# Calculated electron affinity, minimum direct gap and ionisation energy of films that contain potassium

Each row of the table below is one of 18 films that contain potassium. The columns give the electron affinity, minimum direct gap and ionisation energy, which we calculated with HSE06@PBE in GPAW 26.7.0. The structures used here came from an earlier relaxation with PBE.

```
crystal          crystal structure                     film  electron affinity (eV)  minimum direct gap (eV)  ionisation energy (eV)
K2NaAlAs2(010)                Ibam                   22.7 Å                   1.057                      1.6                    2.40
K2PdC2(11-20)                P-3m1                    5.2 Å                   0.680                      1.8                    2.49
K4ZnP2(11-20)                 R-3m                    5.7 Å                   1.430                      1.1                    2.55
K2Pb2SbP(11-20)               P3m1                    8.9 Å                   3.089                      0.7                    3.83
KMgSb(100)                  P4/nmm                   14.5 Å                   2.416                      1.6                    3.97
KNaSe(001)                    Pnma                    8.8 Å                   1.410                      2.6                    3.98
KBiS2(11-20)                  R-3m                    8.3 Å                   2.255                      2.7                    4.98
CsKBr2(11-20)                 R-3m                    9.9 Å                   1.454                      4.9                    6.33
KBr(001)                 rock salt                   13.4 Å                   1.330                      5.2                    6.52
KCl(110)                 CsCl type                   10.8 Å                   1.126                      5.5                    6.58
K2BrCl(110)                 P4/mmm                    6.6 Å                   1.314                      5.7                    7.05
KBiO3(11-20)                  R-3c                    6.0 Å                   5.807                      1.3                    7.07
K2PtBr6(111)                 Fm-3m                   18.3 Å                   4.823                      2.3                    7.10
K3Ag2F5(001)                     –  14 Å, Ag at the surface                   4.139                      4.5                    7.74
KF(001)                  rock salt                   13.6 Å                   0.674                      7.1                    7.79
CsKY2F8(11-20)                   –   8 Å, Cs at the surface                   0.790                      8.4                    9.12
RbKY2F8(11-20)                   –   8 Å, Rb at the surface                   0.911                      8.4                    9.32
KAlF4(100)                   I-4m2                    7.3 Å                   2.350                      8.6                   10.93
```

Of all the crystals, KAlF4(100) had the largest minimum direct gap (8.6 eV), while K2Pb2SbP(11-20) had the smallest (0.7 eV). Next we compared the ionisation energy with the minimum direct gap. Crystals with a higher ionisation energy mostly had a larger minimum direct gap as well, though not in every case.

The trend breaks for KBiO3(11-20) and KNaSe(001). Although the ionisation energy of KBiO3(11-20) is higher (7.07 eV, compared with 3.98 eV for KNaSe(001)), the minimum direct gap of KBiO3(11-20) is smaller (1.3 eV, compared with 2.6 eV). It was also useful to average by group. For the 5 crystals that contain fluorine, the mean minimum direct gap came to 7.4 eV, compared with 2.8 eV for the remaining crystals. We compared K2BrCl(110) and K2PtBr6(111), which had nearly the same ionisation energy: 7.05 eV and 7.10 eV. Their minimum direct gap came out clearly different, at 5.7 eV and 2.3 eV.